Values of maximum shift of a host atom and outward shift of the neighbours are given for 15 point defects in crystals that contain zinc. All were calculated with Stillinger-Weber in LAMMPS 22 Jul 2025.

| crystal | crystal structure | defect | max. shift of a host atom (Å) | mean outward shift of neighbours (Å) |
|---|---|---|---|---|
| ZnCd3SeS3 | Ima2 | S-on-Se antisite, cell of 32 atoms | 0.1 | -0.058 |
| Zn3HgSeS3 | P3m1 | S-on-Se antisite, cell of 32 atoms | 0.1 | -0.068 |
| Zn3HgS4 | Pm | Zn vacancy (site 3 of 3), +2% biaxial strain in the (010) plane, cell of 31 atoms | 0.3 | -0.343 |
| ZnCdSeS | P3m1 | Cd vacancy, cell of 35 atoms | 0.5 | -0.305 |
| Zn3CdSe2S2 | P3m1 | Zn vacancy (next to 4 Se), cell of 31 atoms | 0.4 | -0.356 |
| Zn2Cd4Se3S3 | P3m1 | Se vacancy (next to 4 Cd), cell of 35 atoms | 0.1 | -0.090 |
| ZnCd3Te4 | P-43m | Cd-on-Zn antisite, cell of 32 atoms | 0.1 | 0.117 |
| ZnHg2Te3 | Cm | Zn vacancy (site 1 of 2), cell of 23 atoms | 0.5 | -0.433 |
| ZnCd3Se2S2 | P3m1 | Cd-on-Se antisite (next to 1 Cd and 3 Zn), cell of 32 atoms | 0.1 | 0.128 |
| Zn4TeSeS2 | P3m1 | Te vacancy (site 1 of 2), cell of 47 atoms | 0.2 | -0.158 |
| ZnHg2SeS2 | P3m1 | Se vacancy, cell of 23 atoms | 0.1 | -0.085 |
| Zn3CdS4 | P3m1 | Cd-on-Zn antisite (site 1 of 3), cell of 32 atoms | 0.1 | 0.120 |
| ZnCdTeSe | P3m1 | Cd vacancy, cell of 35 atoms | 0.0 | 0.006 |
| Zn3Cd2Se4S | R3m | Cd vacancy (next to 4 Se), cell of 29 atoms | 0.4 | -0.296 |
| Zn2SeS | R3m | Se vacancy, cell of 27 atoms | 0.1 | -0.060 |

The outward shift of the neighbours is largest for the Cd-on-Se antisite in ZnCd3Se2S2 (0.128 Å) and smallest for the Zn vacancy in ZnHg2Te3 (-0.433 Å). The table shows a tendency for the maximum shift of a host atom to be smaller in crystals whose outward shift of the neighbours is larger. An exception is the Cd-on-Se antisite in ZnCd3Se2S2: its outward shift of the neighbours is larger than that of the Cd vacancy in ZnCdTeSe (0.128 Å against 0.006 Å), but its maximum shift of a host atom is larger (0.1 Å against 0.0 Å).